Here we compare 13 films that contain tellurium by their mean nearest-neighbour distance and surface energy. The values are not measured but calculated, with PET-OMAD-S in UPET.

```
crystal           crystal structure   film  mean nearest-neighbour distance (Å)  surface energy (J/m²)
ZnCd4Te5(11-20)                 R3m  9.1 Å                                 2.72                    0.2
Zn2TeSe(11-20)                 P3m1  4.1 Å                                 2.42                    0.3
CdPbTe2(11-20)                 R-3m  8.8 Å                                 2.87                    0.3
Ge3SnTe4(010)                    Cm  4.2 Å                                 2.78                    0.3
GeSb2Te4(10-11)                R-3m  7.3 Å                                 2.82                    0.3
SnPbTeS(11-20)                  R3m  8.8 Å                                 2.75                    0.3
Sc2GeTe2Se2(100)               Imm2  8.4 Å                                 2.66                    0.3
Be2Cd3TeS4(100)               I-4m2  3.9 Å                                 2.22                    0.3
Cd5TeSe2S2(100)                Imm2  6.4 Å                                 2.54                    0.4
YTeF(11-20)                    R-3m  4.1 Å                                 2.55                    0.4
InTe(101)                    I4/mcm  8.1 Å                                 2.88                    0.4
PdTe2(111)                     Pa-3  3.8 Å                                 2.82                    0.5
ReTe2(110)                     Pa-3  6.9 Å                                 2.59                    1.2
```

In this table, surface energy and mean nearest-neighbour distance show no clear relation to each other. Looking down the column for mean nearest-neighbour distance, we find the largest value for InTe(101) (2.88 Å) and the smallest for Be2Cd3TeS4(100) (2.22 Å).